Computed change in volume per atom and maximum gap near the Fermi level for a set of point defects in crystals that contain zirconium

For 18 point defects in crystals that contain zirconium, the change in volume per atom and maximum gap near the Fermi level were calculated with PBEsol using VASP, and the results are given below.

| crystal | crystal structure | defect | change in volume (%) | max. gap near the Fermi level (eV) |
|---|---|---|---|---|
| ZrSiC2 | P6_3mc | 12.5% Sc | -0.517 | 0.397 |
| ScZrAgS4 | Imma | O-doped, cell of 28 atoms | -1.402 | 0.450 |
| ZrSn3O8 | Immm | Ti-doped, cell of 24 atoms | -1.893 | 1.925 |
| Ba2ZrHfO6 | P4/mmm | 16.7% N | 1.933 | 2.010 |
| Zr3Ge3N8 | R3 | Hf-doped, cell of 28 atoms | -0.297 | 2.224 |
| ZrHfO4 | P2_1/m | 12.5% N | 2.199 | 2.417 |
| Li2ZrWO6 | R3 | Nb-doped, cell of 40 atoms | 0.624 | 3.084 |
| BaZrO3 | P6_3/mmc | Cl-doped, cell of 30 atoms | 2.877 | 3.174 |
| Zr2HfTiO8 | P-42m | La-doped, cell of 24 atoms | 7.037 | 3.262 |
| Zr3HfO8 | Pmm2 | F-doped, cell of 24 atoms | 1.774 | 3.308 |
| Zr4HfO10 | I4/mmm | 12.5% Y | 1.639 | 3.332 |
| Ba2ZrSnO6 | P4/mmm | La-doped, cell of 40 atoms | 3.632 | 3.336 |
| Li8ZrO6 | R-3 | 16.7% N | 2.926 | 3.379 |
| ZrO2 | P4_2/nmc | 12.5% Nb, −0.5% biaxial strain in the (001) plane | -0.601 | 3.480 |
| ZrHfGe2O8 | P422 | Y-doped, cell of 48 atoms | 1.408 | 3.658 |
| Sr2ZrSnO6 | I4/m | Pb-doped, cell of 30 atoms | 0.240 | 3.713 |
| La2Zr2O7 | Fd-3m | Ga-doped, cell of 44 atoms | -1.106 | 3.813 |
| ZrHf3O8 | I-42m | 16.7% Si | -0.824 | 4.030 |

- In this table, the change in volume per atom does not follow the maximum gap near the Fermi level in any clear way.
- Of the crystals listed, 15 contain oxygen. Their mean maximum gap near the Fermi level is 3.195 eV, against 1.024 eV for the remaining entries.
- The maximum gap near the Fermi level ranges from 0.397 eV for ZrSiC2 with 12.5% Sc to 4.030 eV for ZrHf3O8 with 16.7% Si.